Below are the density of states near the Fermi level and defect formation energy of 7 point defects in crystals that contain silicon, all calculated with PBEsol using VASP.

```
crystal	crystal structure	defect	DOS within 0.4 eV of the Fermi level (states/eV per atom)	defect formation energy (eV)
MgSiAs2	R-3m	Li interstitial, cell of 53 atoms	0.366	-0.10
ScHfSi	P6_3/mmc	Hf vacancy, cell of 35 atoms	0.850	0.10
Ti3NbSi2C2	Pmm2	Si-on-Nb antisite, cell of 32 atoms	0.569	0.28
Si2Ge3Sn	P3m1	Ge vacancy (next to 1 Si and 3 Sn), cell of 23 atoms	0.242	1.28
CaSi2	R-3m	C interstitial, −1.2% biaxial strain in the (0001) plane, cell of 49 atoms	0.211	2.38
W3MoSi7Ge	Cm	W vacancy (site 1 of 3), cell of 35 atoms	0.153	2.96
Co3NiSi8	Pm-3m	Si-on-Co antisite, cell of 24 atoms	0.249	3.08
```

The highest density of states near the Fermi level in the table belongs to the Hf vacancy in ScHfSi (0.850 states/eV per atom), the lowest to the W vacancy in W3MoSi7Ge (0.153 states/eV per atom). Where the defect formation energy is higher, the density of states near the Fermi level is mostly lower. The Si-on-Co antisite in Co3NiSi8 does not follow this: its defect formation energy is higher than that of the C interstitial in CaSi2 (3.08 eV against 2.38 eV), yet its density of states near the Fermi level is higher (0.249 states/eV per atom against 0.211 states/eV per atom). I treat the defects as neutral and give their energies for atoms exchanged with the pure elements.